Crystals that contain tungsten: calculated band gap, density and minimum optical phonon frequency

I calculated band gap, density and minimum optical phonon frequency for 11 crystals that contain tungsten with PBE+D3(BJ), using the unnamed plane-wave code. The results are collected in the table below. The mean atomic mass is not a result of the calculations. It follows directly from the formula.

| crystal | structure | band gap (eV) | density (g/cm³) | mean atomic mass (u) | min. optical phonon at Γ (cm⁻¹) |
|---|---|---|---|---|---|
| W3SeS5 | Cm | 0.858 | 8.180 | 88 | 131.0 |
| W2SeS3 | Pmm2 | 0.857 | 8.322 | 90 | 28.1 |
| WMoSe4 | Pmmn | 0.796 | 8.326 | 99 | 27.9 |
| WMo3Se3S5 | Pm | 0.741 | 6.582 | 72 | 30.4 |
| W4TeSe7 | P3m1 | 0.686 | 9.622 | 118 | 17.8 |
| WMoTe4 | P-6m2 | 0.645 | 9.024 | 132 | 29.8 |
| Cu2WP2Cl2 | Fmm2 | 0.210 | 4.954 | 63 | 53.2 |
| TaWSe4 | P-6m2 | 0.000 | 9.206 | 113 | 24.5 |
| ZrW3Se8 | P-6m2 | 0.000 | 8.469 | 106 | 15.8 |
| ReWSeS3 | P3m1 | 0.000 | 8.390 | 91 | 29.9 |
| ReW2MoS8 | Pmm2 | 0.000 | 7.253 | 76 | 30.8 |

The band gap and the density do not appear to be related in any clear way here.